# Crystals of space group P-43m: band gaps

For 6 crystals of space group P-43m, the band gaps were calculated in PySCF 2.15.1 at the PBEsol0 level and are listed in the table. All calculations start from structures relaxed with PBEsol. Unlike the other columns, the mean atomic mass needs no calculation and follows from the formula.

| crystal | band gap (eV) | mean atomic mass (u) |
|---|---|---|
| GaAl3N4 | 5.3 | 25.84 |
| TaCu3S4 | 3.7 | 62.48 |
| TaCu3Se4 | 3.3 | 85.93 |
| Zn4Se3S | 2.9 | 66.31 |
| TaCu3Te4 | 2.5 | 110.25 |
| Zn4Te3S | 2.4 | 84.55 |

Crystals with a higher mean atomic mass mostly have a smaller band gap. TaCu3Se4 goes against this tendency. Its mean atomic mass is higher than that of Zn4Se3S (85.93 u against 66.31 u), yet its band gap is larger (3.3 eV against 2.9 eV). Down the group, the band gap drops steadily (TaCu3S4 3.7 eV, TaCu3Se4 3.3 eV, TaCu3Te4 2.5 eV).